This page collects entropy at 298 K, Young's modulus and elastic constant C33 for 12 crystals of space group I4_1/amd. All values come from PET-OMAD-S calculations in UPET.

```
crystal  entropy at 298 K (J/(K·mol of atoms))  Young's modulus (GPa)  C33 (GPa)
ZrCO4                                     11.7                    297      572.3
CrB                                       13.5                    488      559.8
YAsO4                                     19.3                    149      307.7
LuPO4                                     18.5                    172      284.1
NbAl                                      27.4                    149      261.7
LuVO4                                     22.5                    127      256.8
CaCrO4                                    20.4                     82      181.6
CaSi2                                     27.0                     99      172.3
LiInO2                                    21.7                    164      120.4
SiSn2                                     43.0                     65      104.3
Ge2Sn                                     38.2                     69       79.2
LiAg                                      32.1                     58       74.7
```

The table places CrB at one end of the Young's modulus range, with 488 GPa, and LiAg at the other, with 58 GPa. In most cases, a higher elastic constant C33 goes together with a higher Young's modulus. One departure is seen for LuVO4, whose elastic constant C33 of 256.8 GPa is higher than the 120.4 GPa of LiInO2, while its Young's modulus of 127 GPa is lower than the 164 GPa of LiInO2.